This screening covered 10 crystals that contain tungsten. Their Fermi velocity and density of states near the Fermi level were computed with PBEsol in FLEUR and are collected in the table. Keep in mind that the mean atomic mass is taken from the formula and is not an output of the calculations.

```
crystal          mean atomic mass (u)  mean Fermi velocity (×10⁵ m/s)  DOS within 0.2 eV of the Fermi level (states/eV per atom)
PdPtW (Imm2)                    161.8                             5.1                                                       0.56
TaW2Mo (P2/m)                   161.1                             7.6                                                       0.38
W2Mo (I4/mmm)                   154.5                             7.3                                                       0.51
RuW (P4/mmm)                    142.5                             6.1                                                       0.97
CoW2 (fluorite)                 142.2                             3.7                                                       1.41
CoW (P4/mmm)                    121.4                             5.2                                                       0.61
CrW (Cmmm)                      117.9                             5.5                                                       0.67
RuWCN (Pmm2)                     77.7                             3.2                                                       0.74
VWN2 (Pmm2)                      65.7                             4.0                                                       0.47
TiWCN (P3m1)                     64.4                             2.3                                                       0.48
```

- Sorting the table by mean atomic mass shows the Fermi velocity mostly increasing along with it.
- Compare PdPtW and RuW. The mean atomic mass of PdPtW (161.8 u) is higher than that of RuW (142.5 u), but the Fermi velocity of PdPtW (5.1 ×10⁵ m/s) is lower than that of RuW (6.1 ×10⁵ m/s).
- The tendency fails for CoW2 and CrW as well. Although CoW2 is the one with the higher mean atomic mass, at 142.2 u versus 117.9 u, its Fermi velocity of 3.7 ×10⁵ m/s is lower than the 5.5 ×10⁵ m/s of CrW.
- Among the crystals that contain nitrogen, 3 in number, the mean Fermi velocity is 3.2 ×10⁵ m/s, against 5.8 ×10⁵ m/s among the others.